## Crystals that contain phosphorus: longitudinal speeds of sound

This page gathers longitudinal speeds of sound for 16 crystals that contain phosphorus. None of these numbers are measured. They come from r2SCAN+D3(BJ) calculations run in GPAW 26.7.0. The mean atomic mass column is not computed by the method. It is fixed by the formula of each crystal.

```
crystal               longitudinal speed of sound (km/s)  mean atomic mass (u)
LiPSe2 (C2/m)                                      3.458                  49.0
LiPSe2 (Cc)                                        3.596                  49.0
NaSnP (P6_3mc)                                     4.223                  57.6
GaIn3Sb2P2 (Amm2)                                  4.287                  90.0
InP (wurtzite)                                     4.947                  72.9
InP (zinc blende)                                  4.959                  72.9
GaIn3P4 (Amm2)                                     5.225                  67.3
AlGaSbP (Pmm2)                                     5.465                  62.4
AlGaInP3 (P3m1)                                    6.148                  50.7
LiZnP (half-Heusler)                               6.362                  34.4
GaP (wurtzite)                                     6.380                  50.3
Li3P (Fm-3m)                                       7.994                  12.9
AlP (wurtzite)                                     8.203                  29.0
AlBP2 (R3m)                                        9.098                  24.9
BP (zinc blende)                                  11.665                  20.9
BP (wurtzite)                                     11.675                  20.9
```

Among these crystals, BP (wurtzite) has the highest longitudinal speed of sound (11.675 km/s) and LiPSe2 (C2/m) the lowest (3.458 km/s). If you compare pairs of crystals, the one with the higher longitudinal speed of sound mostly has the lower mean atomic mass. An example that breaks the pattern: GaIn3P4 (longitudinal speed of sound 5.225 km/s, mean atomic mass 67.3 u) and LiPSe2 (C2/m) (longitudinal speed of sound 3.458 km/s, mean atomic mass 49.0 u). Although the longitudinal speed of sound of GaIn3P4 is higher, its mean atomic mass is higher. A further counterexample: AlGaSbP has a higher longitudinal speed of sound than LiPSe2 (Cc) (5.465 km/s and 3.596 km/s), yet the mean atomic mass of AlGaSbP is higher, at 62.4 u against 49.0 u for LiPSe2 (Cc). Calculations of this kind do not tell us whether all of these crystals can actually be made. Some of them exist only on paper.